# Crystals of two elements: minimum direct gaps

The minimum direct gaps given here for 12 crystals of two elements come from WC+SOC calculations in FLEUR. Before these calculations, each structure was relaxed with PBE. The mean atomic mass is taken from the formula, not from any calculation.

| crystal | structure | minimum direct gap (eV) | mean atomic mass (u) |
|---|---|---|---|
| Li3As | Fm-3m | 2.203 | 23.94 |
| HfO2 | P4_2/nmc | 4.619 | 70.16 |
| Li3Sb | Fm-3m | 2.067 | 35.65 |
| PbTe | rock salt | 0.217 | 167.40 |
| CsCl | CsCl type | 4.790 | 84.18 |
| PbS | rock salt | 0.158 | 119.63 |
| PbF2 | fluorite | 4.319 | 81.73 |
| LiF | rock salt | 8.706 | 12.97 |
| NaF | rock salt | 6.052 | 20.99 |
| KF | rock salt | 5.973 | 29.05 |
| CsI | CsCl type | 3.307 | 129.91 |
| CsBr | CsCl type | 3.950 | 106.41 |

Where the mean atomic mass is higher, the minimum direct gap is mostly smaller. CsCl and Li3As run against the tendency. CsCl has the higher mean atomic mass, 84.18 u against 23.94 u, yet the larger minimum direct gap, 4.790 eV against 2.203 eV. Another exception concerns CsBr, whose mean atomic mass of 106.41 u is higher than the 35.65 u of Li3Sb, but whose minimum direct gap of 3.950 eV is larger than the 2.067 eV of Li3Sb. Of these crystals, LiF has the largest minimum direct gap, at 8.706 eV, and PbS the smallest minimum direct gap, at 0.158 eV.